**Films that contain yttrium: density of states near the Fermi level and mean nearest-neighbour distance**

The table lists density of states near the Fermi level and mean nearest-neighbour distance for 17 films that contain yttrium, calculated with PBE in Quantum ESPRESSO.

| crystal | crystal structure | film | DOS within 0.2 eV of the Fermi level (states/eV per atom) | mean nearest-neighbour distance (Å) |
|---|---|---|---|---|
| YNi2B2C(100) | I4/mmm | 3.5 Å | 0.55 | 1.81 |
| YCo2B2(101) | I4/mmm | 13.3 Å | 0.47 | 2.14 |
| Y3Ga4Si2(11-20) | – | 13 Å, Si at the surface | 0.47 | 2.67 |
| YNi2Ge2(100) | I4/mmm | 4.1 Å | 0.68 | 2.40 |
| YNi(001) | Pnma | 11.0 Å | 0.67 | 2.63 |
| Y3CuAg(100) | – | 8 Å, Cu at the surface | 1.40 | 2.89 |
| YCd2(11-20) | P6/mmm | 9.9 Å | 1.13 | 3.03 |
| Li2Y3Ga4(11-20) | – | 13 Å, Li at the surface | 0.83 | 2.70 |
| LaY(11-20) | R3m | 5.5 Å | 2.14 | 3.49 |
| YAuSn(10-10) | P6_3mc | 16.3 Å | 0.38 | 2.88 |
| YCu(110) | CsCl type | 12.3 Å | 0.79 | 2.91 |
| NaYBi(100) | I4/mmm | 9.0 Å | 0.85 | 3.17 |
| Y3AgAu(100) | – | 8 Å, Au at the surface | 1.35 | 2.98 |
| La3Y(0001) | – | 9 Å, La at the surface | 2.46 | 3.65 |
| Y2AlGe2Sn(100) | C2/m | 5.2 Å | 0.39 | 2.95 |
| BaYAs(100) | I4/mmm | 8.9 Å | 1.07 | 3.09 |
| YZr3(10-11) | – | 10 Å, Y at the surface | 1.34 | 3.13 |

Crystals with a larger mean nearest-neighbour distance tend to have a higher density of states near the Fermi level as well, though not in every case. A departure from this pattern is seen for NaYBi(100) and Y3CuAg(100). Their mean nearest-neighbour distances are 3.17 Å and 2.89 Å, so NaYBi(100) has the larger mean nearest-neighbour distance, but the densities of states near the Fermi level are 0.85 states/eV per atom and 1.40 states/eV per atom, so the density of states near the Fermi level of NaYBi(100) is lower. The comparison of Y2AlGe2Sn(100) with YNi2Ge2(100) also runs against the tendency. The mean nearest-neighbour distance of Y2AlGe2Sn(100) is larger (2.95 Å versus 2.40 Å), but its density of states near the Fermi level is lower (0.39 states/eV per atom versus 0.68 states/eV per atom). Y3AgAu(100) and Y2AlGe2Sn(100) have nearly the same mean nearest-neighbour distance (2.98 Å and 2.95 Å), yet their densities of states near the Fermi level differ clearly: 1.35 states/eV per atom and 0.39 states/eV per atom.